A table of density, formation energy, mean nearest-neighbour distance and band gap for crystals that contain zinc

We calculated the density, formation energy, mean nearest-neighbour distance and band gap of 14 crystals that contain zinc with r2SCAN, using VASP. The table shows the results.

\begin{tabular}{lrrrrr}
\hline
crystal & structure & density (g/cm³) & formation energy (eV/atom) & mean nearest-neighbour distance (Å) & band gap (eV) \\
\hline
Mg7Zn & P-6m2 & 2.32 & 0.0061 & 3.0652 & 0.000 \\
MgZn3S4 & P-43m & 3.57 & -1.1400 & 2.3535 & 2.953 \\
ZnCuAgSiS4 & I-4 & 4.23 & -0.6233 & 2.2386 & 1.556 \\
ZnGeO3 & Amm2 & 4.33 & -1.7129 & 1.8011 & 1.943 \\
ZnSnP2 & I-42d & 4.53 & -0.2699 & 2.4143 & 1.268 \\
Cu2ZnSnS4 & I-4 & 4.60 & -0.5840 & 2.3224 & 0.506 \\
ZnAl2O4 & spinel & 4.62 & -2.9506 & 1.9171 & 4.777 \\
ZnAg2SnS4 & Pmn2\_1 & 4.78 & -0.4930 & 2.3933 & 0.820 \\
CsZnSb & P-6m2 & 4.85 & -0.5111 & 3.0975 & 0.784 \\
Zn2SiGeAs4 & Ama2 & 4.98 & -0.2154 & 2.3773 & 0.000 \\
Mg2Zn2Cd4Te5Se3 & Pm & 5.11 & -0.7520 & 2.6337 & 1.201 \\
ZnPbS2 & P4mm & 5.97 & -0.4739 & 2.5368 & 0.000 \\
ZnCd5O6 & P31m & 6.41 & -1.2575 & 2.1050 & 0.214 \\
ZnPbO2 & P4mm & 7.42 & -1.2168 & 2.0971 & 1.806 \\
\hline
\end{tabular}

The mean nearest-neighbour distance and the formation energy tend to rise together: a larger mean nearest-neighbour distance usually goes with a higher formation energy. The tendency does not hold for CsZnSb and Zn2SiGeAs4. Although the mean nearest-neighbour distance of CsZnSb is larger (3.0975 Å against 2.3773 Å), its formation energy is lower (−0.5111 eV/atom against −0.2154 eV/atom). CsZnSb has the largest mean nearest-neighbour distance in the table, 3.0975 Å, and ZnGeO3 has the smallest, 1.8011 Å.